# Summary of maximum zone-centre phonon frequency without LO shift and elastic constant C13 for crystals that contain hafnium

The following table contains calculated values of the maximum zone-centre phonon frequency without LO shift and elastic constant C13 for 8 crystals that contain hafnium. The calculations were performed in MACE 0.3.16 with MACE-MPA-0.

<table>
<tr><th>crystal</th><th>structure</th><th>max. phonon at Γ, no LO shift (cm⁻¹)</th><th>C13 (GPa)</th></tr>
<tr><td>Ba2ZrHfP4</td><td>P4mm</td><td>362</td><td>27.8</td></tr>
<tr><td>HfNbS4</td><td>P-4m2</td><td>274</td><td>64.0</td></tr>
<tr><td>HfCr2CN2</td><td>I4/mmm</td><td>522</td><td>109.8</td></tr>
<tr><td>SrCaHf2O6</td><td>P4/mmm</td><td>825</td><td>80.1</td></tr>
<tr><td>Sr3HfMoO7</td><td>I4mm</td><td>637</td><td>85.0</td></tr>
<tr><td>Hf3NbO8</td><td>I-42m</td><td>657</td><td>105.2</td></tr>
<tr><td>Ba3ZrHfO7</td><td>I4mm</td><td>680</td><td>73.0</td></tr>
<tr><td>HfNbWC3</td><td>P3m1</td><td>607</td><td>246.2</td></tr>
</table>

Comparing maximum zone-centre phonon frequency without LO shift with elastic constant C13 across the table does not reveal a consistent trend. At 246.2 GPa, the elastic constant C13 of HfNbWC3 is the highest in this set. That of Ba2ZrHfP4, at 27.8 GPa, is the lowest.